The values in the table are not measured but calculated: longitudinal speed of sound, mean nearest-neighbour distance and Young's modulus for 18 crystals of space group P4/mmm, obtained with r2SCAN in GPAW. Keep in mind that the mean atomic mass needs no calculation of this kind, since the formula alone fixes it. Whether all of these crystals can be made is not something such calculations reveal. Some have only been studied on paper.

| crystal | longitudinal speed of sound (km/s) | mean nearest-neighbour distance (Å) | mean atomic mass (u) | Young's modulus (GPa) |
|---|---|---|---|---|
| Cs2IBr | 2.165 | 3.7924 | 118 | 12.49 |
| CaSnPb2 | 2.878 | 3.4339 | 143 | 48.75 |
| NaPb | 2.669 | 3.3303 | 115 | 39.21 |
| GeSnTe2 | 3.834 | 3.0841 | 112 | 82.35 |
| Sr2CaAsBr3 | 4.104 | 3.0524 | 76 | 54.29 |
| SrCa2AsBr3 | 4.321 | 3.0077 | 69 | 58.04 |
| ZrAl | 6.104 | 2.9913 | 59 | 153.74 |
| MgAl | 6.971 | 2.9747 | 26 | 92.30 |
| HfIr | 4.216 | 2.8399 | 185 | 191.70 |
| TiGa | 6.093 | 2.7971 | 59 | 196.22 |
| In2AsP | 4.513 | 2.7876 | 84 | 99.74 |
| Mg4SiGe | 7.007 | 2.7500 | 33 | 118.35 |
| NaLiCl2 | 5.266 | 2.6969 | 25 | 50.69 |
| NbCoRu2 | 6.426 | 2.6824 | 88 | 332.05 |
| HfTaGe2 | 4.585 | 2.6537 | 126 | 177.71 |
| CsZn4AsP2 | 3.939 | 2.5946 | 66 | 65.71 |
| Pt2SeS | 4.061 | 2.5721 | 125 | 105.94 |
| MnAl2 | 7.111 | 2.5253 | 36 | 169.11 |

On the whole, a higher Young's modulus goes with a higher longitudinal speed of sound in this table. Check HfIr and MgAl for yourself. HfIr has the higher Young's modulus (191.70 GPa, against 92.30 GPa for MgAl), yet its longitudinal speed of sound (4.216 km/s) is lower than that of MgAl (6.971 km/s). Of the crystals in the table, NbCoRu2 has the highest Young's modulus, 332.05 GPa, and Cs2IBr the lowest, 12.49 GPa.